Zinc vacancies: maximum shift of a host atom, outward shift of the neighbours and defect formation energy

This report covers 13 zinc vacancies. Their maximum shift of a host atom, outward shift of the neighbours and defect formation energy were obtained from MACE-MPA-0 calculations carried out with MACE 0.3.16.

| crystal | crystal structure | defect | max. shift of a host atom (Å) | mean outward shift of neighbours (Å) | defect formation energy (eV) |
|---|---|---|---|---|---|
| VZn3 | Cu3Au type | Zn vacancy, cell of 31 atoms | 0.04 | −0.02 | 1.532 |
| ZnO | Imm2 | Zn vacancy, −4.5% biaxial strain in the (110) plane, cell of 31 atoms | 0.15 | 0.06 | 1.277 |
| InGaZnO4 | R3m | Zn vacancy, cell of 27 atoms | 0.19 | 0.17 | 5.525 |
| MgZn3HgS5 | R3m | Zn vacancy (site 3 of 3), cell of 29 atoms | 0.15 | 0.00 | 3.614 |
| Mg3Zn5Se4S4 | Pm | Zn vacancy (site 4 of 5), cell of 31 atoms | 0.15 | 0.00 | 3.065 |
| Mg3ZnO4 | Cmmm | Zn vacancy, cell of 31 atoms | 0.10 | 0.10 | 3.636 |
| Zn4Cd3HgSe8 | R3m | Zn vacancy (site 2 of 2), cell of 31 atoms | 0.32 | −0.07 | 2.199 |
| Zn8Cu5 | I-43m | Zn vacancy (12-fold site), cell of 25 atoms | 0.43 | −0.11 | 0.558 |
| Zn4SiSnO8 | I-4 | Zn vacancy, cell of 27 atoms | 0.23 | 0.11 | 5.386 |
| ZnIn2S4 | – | Zn vacancy, sheet, cell of 27 atoms | 0.79 | 0.75 | 3.499 |
| ZnBe3O4 | I-42m | Zn vacancy, +0.5% biaxial strain in the (001) plane, cell of 31 atoms | 0.10 | 0.09 | 4.331 |
| MgZn7O8 | P3m1 | Zn vacancy (site 5 of 7), cell of 47 atoms | 0.54 | 0.24 | 4.426 |
| ZnS | zinc blende | Zn vacancy, cell of 31 atoms | 0.09 | −0.09 | 3.603 |

The defect formation energy and the outward shift of the neighbours broadly move together here. Where the defect formation energy is higher, the outward shift of the neighbours is mostly larger too. Compare the Zn vacancy in ZnS with the Zn vacancy in ZnO. Although the Zn vacancy in ZnS has a higher defect formation energy (3.603 eV versus 1.277 eV), its outward shift of the neighbours is smaller (−0.09 Å versus 0.06 Å). The Zn vacancy in ZnBe3O4 and the Zn vacancy in ZnIn2S4 do not follow the tendency either. With 4.331 eV for the Zn vacancy in ZnBe3O4 and 3.499 eV for the Zn vacancy in ZnIn2S4, the defect formation energy is higher for the Zn vacancy in ZnBe3O4, while the outward shift of the neighbours is smaller for the Zn vacancy in ZnBe3O4, at 0.09 Å against 0.75 Å. Sorted from the highest defect formation energy to the lowest defect formation energy, the list starts with the Zn vacancy in InGaZnO4 at 5.525 eV and ends with the Zn vacancy in Zn8Cu5 at 0.558 eV.

The defect energies are for neutral defects, with atoms exchanged with the pure elements.